Calculated maximum gap near the Fermi level and maximum atomic spin moment of point defects in crystals that contain oxygen

The following table gives the calculated maximum gap near the Fermi level and maximum atomic spin moment of 6 point defects in crystals that contain oxygen. The calculations were carried out with PBE in GPAW 26.7.0. The geometries had been obtained in advance by relaxation with PBEsol.

```
crystal    crystal structure                                                                defect  max. gap near the Fermi level (eV)  max. spin moment of an atom (μB)
Zr3HfO8                 Amm2                                                               12.5% N                               1.714                             0.265
GeO2                  P3_221                                                              16.7% Bi                               2.290                             0.192
HfO2                  P2_1/c                                                               12.5% N                               2.458                             0.258
AlGaO3                   R32                                                              12.5% Ge                               3.017                             0.244
NaScO2                  R-3m  Pb-doped, +4.5% biaxial strain in the (0001) plane, cell of 28 atoms                               3.078                             0.096
Li2TaNbO6                 R3                                            Sn-doped, cell of 40 atoms                               3.442                             0.063
```

At one end of the range lies Sn-doped Li2TaNbO6, with a maximum gap near the Fermi level of 3.442 eV, and at the other end lies Zr3HfO8 with 12.5% N, with a maximum gap near the Fermi level of 1.714 eV. The maximum gap near the Fermi level and the maximum atomic spin moment are broadly related in the opposite sense, a larger maximum gap near the Fermi level usually going with a smaller maximum atomic spin moment. The tendency does not hold for HfO2 with 12.5% N and GeO2 with 16.7% Bi. Here HfO2 with 12.5% N has the larger maximum gap near the Fermi level (2.458 eV, against 2.290 eV for GeO2 with 16.7% Bi), but its maximum atomic spin moment, 0.258 μB, is larger than the 0.192 μB found for GeO2 with 16.7% Bi.